Calculations with PBEsol in VASP provided the formation energy and mean nearest-neighbour distance of 15 crystals that contain ruthenium, which are listed in the table below. The mean atomic mass follows from the chemical formula, so it does not depend on the calculations.

| crystal | formation energy (eV/atom) | mean atomic mass (u) | mean nearest-neighbour distance (Å) |
|---|---|---|---|
| CoRuSn4 (P4/mmm) | -0.105 | 105.81 | 2.673 |
| ScNbFeRu (P4mm) | -0.343 | 73.69 | 2.650 |
| RuMo3 (P2_1/m) | 0.228 | 97.23 | 2.642 |
| Ni3PtRu4 (P4/mmm) | 0.140 | 96.93 | 2.564 |
| AlCuPtRu2 (I4mm) | -0.108 | 97.55 | 2.546 |
| Ga3NiRu2 (P-3m1) | -0.380 | 78.33 | 2.528 |
| Al5NiCuRu3 (Pm) | -0.639 | 56.04 | 2.524 |
| TiIrRu2Si4 (Pm) | -0.565 | 69.32 | 2.458 |
| IrRuSi4 (R-3m) | -0.440 | 67.61 | 2.453 |
| RuSiS4 (Cmmm) | -0.349 | 42.90 | 2.286 |
| SrRuO3 (P6_3/mmc) | -1.898 | 47.34 | 2.108 |
| ScRuBi2O6 (R3) | -1.712 | 66.00 | 2.102 |
| CrRuCN (P-6m2) | 0.094 | 44.77 | 2.032 |
| IrRu3O8 (C2/m) | -1.099 | 51.95 | 1.939 |
| RuWO5 (Amm2) | -1.646 | 52.13 | 1.880 |

Crystals with a higher mean atomic mass tend to have a larger mean nearest-neighbour distance as well. One counterexample is RuWO5, whose mean atomic mass of 52.13 u is higher than that of RuSiS4 (42.90 u). Its mean nearest-neighbour distance of 1.880 Å is nevertheless smaller than the 2.286 Å found for RuSiS4.